### Crystals of space group Imm2 that contain arsenic, shear modulus and minimum optical phonon frequency

The numbers in this table are calculated, not measured: shear modulus and minimum optical phonon frequency for 15 crystals of space group Imm2 that contain arsenic, from PET-OMat-S runs in UPET 0.3.1.

```
crystal       shear modulus (GPa)  min. optical phonon at Γ (cm⁻¹)
Ga2In3As2N3                    31                               28
Ga2In3Sb3As2                   23                               34
In7As2P5                       29                               39
Ga4InSb2As3                    29                               40
In3SbAsP                       23                               41
Ga2BSb2As                      35                               52
Ga2InSb2As                     26                               52
Ga7As2P3N2                     52                               54
Al2InSb2As                     27                               57
In3AsP2                        29                               58
GaInBAs3                       39                               58
Al2GaSb2As                     31                               64
Al4GaAs5                       40                               69
TiWAs2                         89                              138
NbVAsP                         89                              175
```

On the whole, crystals with a higher minimum optical phonon frequency also have a higher shear modulus, though not every pair follows this. Not every pair follows it. For Ga2InSb2As the minimum optical phonon frequency is 52 cm⁻¹ and for Ga2In3As2N3 it is 28 cm⁻¹, but the shear modulus of Ga2InSb2As (26 GPa) is lower than that of Ga2In3As2N3 (31 GPa). Splitting the table: the 9 crystals that contain indium average 45 cm⁻¹ in minimum optical phonon frequency, the rest 92 cm⁻¹. Whether all of these crystals can be made is not something these calculations tell us, and some of them exist only on paper.